### Calculated density of states near the Fermi level, work function and surface energy for films with (110) faces that contain nitrogen

This table collects calculated density of states near the Fermi level, work function and surface energy for 10 films with (110) faces that contain nitrogen. The calculations used PBEsol and were carried out in VASP.

```
crystal        crystal structure   film  DOS within 0.2 eV of the Fermi level (states/eV per atom)  work function (eV)  surface energy (J/m²)
HfTi2N3(110)              I4/mmm  6.5 Å                                                        0.4                 2.6                   1.52
Ti2NbN3(110)              I4/mmm  8.6 Å                                                        0.5                 3.0                   1.42
HfN(110)               rock salt  7.9 Å                                                        0.6                 3.7                   3.09
ZrTaCN(110)               P4/mmm  9.0 Å                                                        0.4                 3.0                   1.71
ZrTiCN(110)               P4/mmm  6.7 Å                                                        0.3                 3.1                   1.40
Nb2Cr2CN(110)               P4mm  4.3 Å                                                        0.6                 4.0                   2.25
TiMoN(110)                I4_1md  4.4 Å                                                        1.0                 3.7                   2.99
Ti3Nb2N5(110)             I4/mmm  4.3 Å                                                        0.6                 3.1                   1.44
WMoN(110)                   Imma  5.9 Å                                                        0.9                 4.4                   3.03
V2N(110)                I4_1/amd  7.0 Å                                                        0.9                 3.6                   3.09
```

The work function mostly increases along with the density of states near the Fermi level, with some exceptions. V2N(110) is an exception to this: its density of states near the Fermi level is higher than that of Nb2Cr2CN(110) (0.9 states/eV per atom against 0.6 states/eV per atom), yet its work function is smaller (3.6 eV against 4.0 eV).

The 5 crystals that contain titanium have a mean work function of 3.1 eV, against 3.7 eV for the others. The work function ranges from 2.6 eV for HfTi2N3(110) to 4.4 eV for WMoN(110).